Here we look at 8 sheets that contain antimony. For each one, the electron affinity and ionisation energy were computed with LDA, using PySCF, and the results are collected in the table. Before these calculations, the crystal structures had been relaxed with a different method, rev-vdW-DF2.

| crystal | form | electron affinity (eV) | ionisation energy (eV) |
|---|---|---|---|
| GeSb2Te4 | single layer | 3.6 | 4.3 |
| Ge2Bi3SbTe8 | 2 layers | 4.5 | 5.0 |
| GeSnSb4Te8 | 2 layers | 4.5 | 4.9 |
| SnBiSbTe4 | single layer | 4.6 | 5.2 |
| SnSb2Te4 | 2 layers | 4.6 | 5.0 |
| Sb4Te3Se3 | 2 layers | 4.7 | 4.9 |
| Ge2Sb2Se5 | single layer | 4.8 | 5.4 |
| Ge2Sb2S5 | 2 layers | 5.0 | 5.4 |

Sort the rows by electron affinity and the ionisation energy mostly climbs along with it, so a larger electron affinity usually means a higher ionisation energy. Not every pair follows this rule. Sb4Te3Se3 has a larger electron affinity than Ge2Bi3SbTe8 (4.7 eV against 4.5 eV), yet its ionisation energy is lower: 4.9 eV against 5.0 eV.